**Calculated values: outward shift of the neighbours, maximum shift of a host atom and maximum gap near the Fermi level of aluminium vacancies**

All values in the table were calculated with PBEsol in VASP and give the outward shift of the neighbours, maximum shift of a host atom and maximum gap near the Fermi level of 14 aluminium vacancies.

| crystal | crystal structure | defect | mean outward shift of neighbours (Å) | max. shift of a host atom (Å) | max. gap near the Fermi level (eV) |
|---|---|---|---|---|---|
| AlCuO2 | P6_3/mmc | Al vacancy, cell of 31 atoms | 0.13 | 0.1 | 1.730 |
| AlN | wurtzite | Al vacancy, −0.5% biaxial strain in the (0001) plane, cell of 35 atoms | 0.18 | 0.2 | 3.287 |
| AlGaIn2P4 | I-4 | Al vacancy, cell of 31 atoms | −0.23 | 0.2 | 1.137 |
| AlGa2As2P | P3m1 | Al vacancy, cell of 23 atoms | −0.22 | 0.2 | 0.648 |
| MgAlGaO4 | Imma | Al vacancy, cell of 27 atoms | 0.24 | 0.3 | 3.136 |
| GaAl3As4 | R3m | Al vacancy (site 3 of 3), −2% biaxial strain in the (0001) plane, cell of 31 atoms | −0.20 | 0.3 | 0.853 |
| AlAs | I-4m2 | Al vacancy, −1% biaxial strain in the (001) plane, cell of 31 atoms | −0.25 | 0.3 | 1.030 |
| AlGaO3 | R-3 | Al vacancy, cell of 39 atoms | 0.19 | 0.3 | 3.715 |
| Al2GaInN4 | Pm | Al vacancy (site 1 of 2), cell of 31 atoms | 0.33 | 0.4 | 1.483 |
| Al10Sb5As4P | P1 | Al vacancy (site 4 of 10), cell of 39 atoms | −0.27 | 0.4 | 0.520 |
| Al4GaSb2As3 | Imm2 | Al vacancy (next to 2 As and 2 Sb), cell of 29 atoms | −0.33 | 0.5 | 0.273 |
| AlP | Pa-3 | Al vacancy, cell of 31 atoms | 0.04 | 0.5 | 0.314 |
| Al2SbAs | R3m | Al vacancy (next to 3 As and 1 Sb), cell of 27 atoms | −0.22 | 0.5 | 0.741 |
| Al2AsPO8 | I-4 | Al vacancy, cell of 23 atoms | −0.04 | 0.8 | 2.941 |

The Al vacancy in AlGaO3 has the largest maximum gap near the Fermi level in the table (3.715 eV), and the Al vacancy in Al4GaSb2As3 has the smallest maximum gap near the Fermi level (0.273 eV). The crystals with a larger maximum gap near the Fermi level mostly also have a larger outward shift of the neighbours. Compared with the Al vacancy in AlP, the Al vacancy in AlGaIn2P4 has the larger maximum gap near the Fermi level (1.137 eV against 0.314 eV), yet its outward shift of the neighbours is smaller, at −0.23 Å against 0.04 Å. The mean maximum gap near the Fermi level is 2.881 eV for the 4 crystals that contain oxygen and 1.029 eV for the others.